**Calculated minimum direct gap, formation energy, mean nearest-neighbour distance and effective electron mass of crystals that contain hafnium**

Below you will find 7 crystals that contain hafnium, together with their minimum direct gap, formation energy, mean nearest-neighbour distance and effective electron mass. These numbers were calculated using SIESTA and LDA.

| crystal | minimum direct gap (eV) | formation energy (eV/atom) | mean nearest-neighbour distance (Å) | electron mass (mₑ) |
|---|---|---|---|---|
| HfAg4Se2S2 (P-42_1m) | 1.52 | -0.4647 | 2.4803 | 0.3 |
| HfSiGe2O8 (Cmm2) | 2.11 | -2.6503 | 1.8436 | 0.4 |
| Hf2In2O7 (C2/m) | 2.53 | -2.8247 | 1.9773 | 0.5 |
| HfAl2PbO6 (P4/mmm) | 3.03 | -2.9967 | 1.9630 | 0.5 |
| HfSiO4 (Cmmm) | 1.67 | -3.4002 | 1.8347 | 0.5 |
| HfSiC2 (P3m1) | 0.88 | -0.1102 | 1.9655 | 0.6 |
| BaHf2PbO6 (Pmm2) | 3.67 | -3.4361 | 2.1707 | 0.9 |

As a rule, crystals with a larger minimum direct gap have a lower formation energy, though there are exceptions. Compared with HfSiO4, Hf2In2O7 has the larger minimum direct gap (2.53 eV against 1.67 eV), yet its formation energy of -2.8247 eV/atom is higher than the -3.4002 eV/atom of HfSiO4.